For 6 crystals of three elements, GPAW 26.7.0 calculations at the r2SCAN level give the effective electron mass and band gap shown below. All crystal structures had first been relaxed with PBEsol. The mean atomic mass is derived from the formula alone.

```
crystal	structure	electron mass (mₑ)	band gap (eV)	mean atomic mass (u)
GaInN2	R3m	0.1	0.6	53.1
HfGeO4	Cmmm	0.4	2.2	52.5
RbAgI2	P-3m1	0.3	2.8	111.8
CaTa2O6	P4_2/mnm	2.1	3.1	55.3
Li2MoO4	spinel	2.4	4.3	24.8
K2GeF6	P-3m1	0.7	7.0	29.4
```

By and large, the crystals with the larger effective electron mass are also those with the larger band gap. Compare HfGeO4 with RbAgI2. With 0.4 mₑ, HfGeO4 has the larger effective electron mass (against 0.3 mₑ), yet its band gap of 2.2 eV is smaller than the 2.8 eV of RbAgI2. The band gap is largest for K2GeF6, at 7.0 eV, and smallest for GaInN2, at 0.6 eV.